Bulk modulus and elastic constant C33 across a set of crystals that contain antimony

The table lists the bulk modulus and elastic constant C33 of 15 crystals that contain antimony, all calculated with SevenNet-l3i5 in SevenNet.

```
crystal,bulk modulus (GPa),C33 (GPa)
GaSbO4 (P3_121),21.64,56
Ga4BiSb3 (P-4m2),24.39,41
Sr2SbCl (P4/mmm),26.03,35
LiSbTeSe (P3m1),26.73,40
Mg14AgSb (P-6m2),40.80,52
In3SbAsP (P3m1),42.29,81
SrSbP (P4/nmm),47.56,97
Li4CuAgSb2 (R3m),48.43,81
Ga7Sb2As5 (R3m),53.81,93
Al3SbAs2 (I-4m2),60.13,87
Sc6BiSb (P-6m2),70.82,108
Th5Sb3 (P6_3/mcm),72.21,108
Li2NbSbO6 (P4/m),138.71,408
BSbO4 (I4_1/amd),182.22,575
Fe2RuSbO6 (R3),198.47,207
```

The highest elastic constant C33 belongs to BSbO4, at 575 GPa, and the lowest elastic constant C33 to Sr2SbCl, at 35 GPa. As the bulk modulus goes up, the elastic constant C33 mostly goes up with it. LiSbTeSe breaks this: its bulk modulus is higher than that of GaSbO4, 26.73 GPa against 21.64 GPa, yet its elastic constant C33 is lower, 40 GPa against 56 GPa. For the 4 crystals that contain oxygen, the mean elastic constant C33 comes to 312 GPa. The others average 75 GPa.

Whether all of these crystals can be made is not something these calculations show. Some exist only on paper so far.